# Band gap, ionisation energy and electron affinity for films with (11-20) faces

The table lists band gap, ionisation energy and electron affinity for 10 films with (11-20) faces, calculated with vdW-DF-C09 in SIESTA 5.4.2. The geometries come from an earlier relaxation with PBE.

| crystal | crystal structure | film | band gap (eV) | ionisation energy (eV) | electron affinity (eV) |
|---|---|---|---|---|---|
| ScGaN2(11-20) | P3m1 | 6.8 Å | 2.0 | 4.369 | 2.4 |
| TiSiC2(11-20) | P3m1 | 8.0 Å | 0.7 | 3.957 | 3.3 |
| Li4CuAgSb2(11-20) | R3m | 11.5 Å | 0.2 | 3.501 | 3.3 |
| AlWN2(11-20) | P3m1 | 6.0 Å | 0.3 | 3.914 | 3.6 |
| MgZnCdO3(11-20) | P3m1 | 5.0 Å | 1.5 | 5.338 | 3.9 |
| Al2Ga3As5(11-20) | R3m | 8.1 Å | 1.1 | 5.114 | 4.0 |
| GeSnTeSe(11-20) | R3m | 19.1 Å | 0.6 | 4.689 | 4.1 |
| CrAuO2(11-20) | R-3m | 9.1 Å | 0.2 | 4.446 | 4.2 |
| AlInSbAs(11-20) | P3m1 | 15.3 Å | 0.6 | 4.829 | 4.3 |
| Al2AsP(11-20) | P3m1 | 5.9 Å | 1.1 | 5.472 | 4.4 |

Electron affinity ranges from 2.4 eV for ScGaN2(11-20) to 4.4 eV for Al2AsP(11-20). A larger electron affinity tends to go with a higher ionisation energy. Against this tendency, the electron affinity of CrAuO2(11-20) exceeds that of MgZnCdO3(11-20) (4.2 eV against 3.9 eV), while its ionisation energy is lower: 4.446 eV against 5.338 eV. For the 3 crystals that contain arsenic, the mean electron affinity comes to 4.2 eV. The remaining crystals give 3.5 eV.